**Results for point defects in crystals that contain tungsten: density of states near the Fermi level, outward shift of the neighbours and defect formation energy**

Calculated density of states near the Fermi level, outward shift of the neighbours and defect formation energy for 9 point defects in crystals that contain tungsten are given in the table. The calculations used r2SCAN as implemented in the unnamed code.

| crystal | crystal structure | defect | DOS within 0.4 eV of the Fermi level (states/eV per atom) | mean outward shift of neighbours (Å) | defect formation energy (eV) |
|---|---|---|---|---|---|
| TaWSi4 | Cmmm | Ta vacancy, cell of 35 atoms | 0.27 | -0.077 | 4.1 |
| Ti3WSi8 | Amm2 | W-on-Ti antisite (site 2 of 2), cell of 36 atoms | 0.38 | -0.020 | 2.2 |
| Ti3Al2W3C4 | P-3m1 | W vacancy (3-fold site), cell of 47 atoms | 0.32 | -0.009 | 2.5 |
| HfWCN | P3m1 | C-on-N antisite, cell of 36 atoms | 0.38 | -0.004 | 1.9 |
| WMoSi3Ge | Amm2 | W-on-Ge antisite, cell of 36 atoms | 0.23 | 0.003 | 3.2 |
| Ti3WC2 | Ima2 | Ti-on-W antisite, cell of 24 atoms | 0.59 | 0.013 | -1.0 |
| Ti3WSi3Ge | Pm | Ge-on-W antisite, cell of 32 atoms | 0.52 | 0.056 | 1.2 |
| TaWO4 | P-42_1m | W vacancy, cell of 23 atoms | 0.29 | 0.187 | 0.1 |
| WSnO4 | I4_1md | W vacancy, cell of 23 atoms | 0.20 | 0.256 | 0.7 |

On the whole, the outward shift of the neighbours runs against the defect formation energy: where the defect formation energy is higher, the outward shift of the neighbours is usually smaller. This does not hold for the W-on-Ge antisite in WMoSi3Ge and the W-on-Ti antisite in Ti3WSi8. Although the defect formation energy of the W-on-Ge antisite in WMoSi3Ge is higher (3.2 eV compared with 2.2 eV), its outward shift of the neighbours is larger (0.003 Å compared with -0.020 Å). For the defects, which are neutral, the energies are referenced to the pure elements as the source and sink of atoms.